**Memo on volume per atom and density of crystals of two elements**

The volume per atom and density of 15 crystals of two elements are tabulated below. I obtained them from calculations with BLYP+D3, carried out in VASP. Unlike the calculated columns, the mean atomic mass needs nothing beyond the formula.

```
crystal,structure,volume per atom (Å³),density (g/cm³),mean atomic mass (u)
BaS,rock salt,33.7,4.2,84.70
TiTe,rock salt,23.5,6.2,87.73
YSb,rock salt,30.5,5.7,105.33
Mg3Sb2,P-3m1,26.4,4.0,63.29
TaSe2,CdI2 type,23.2,8.1,112.96
MgO2,Pa-3,9.8,3.2,18.77
SiC,P6_3mc,10.6,3.1,20.05
Li2Se,antifluorite,16.5,3.1,30.95
NiO,rock salt,9.4,6.6,37.35
TiO2,P4_2/mnm,10.7,4.1,26.62
Al2O3,R-3,9.1,3.7,20.39
GaP,wurtzite,21.1,4.0,50.35
BaO2,I4/mmm,17.5,5.4,56.44
TiO2,I4_1/amd,11.6,3.8,26.62
WC,WC type,10.7,15.2,97.93
```

Sorting the table by volume per atom puts most crystals in a similar order by mean atomic mass, so a larger volume per atom usually means a higher mean atomic mass. Not every crystal fits. Compared with WC, GaP has a larger volume per atom (21.1 Å³ versus 10.7 Å³) but a lower mean atomic mass (50.35 u versus 97.93 u). With values of 10.6 Å³ and 10.7 Å³, SiC and WC are almost equal in volume per atom, yet their mean atomic mass differs clearly: 20.05 u against 97.93 u.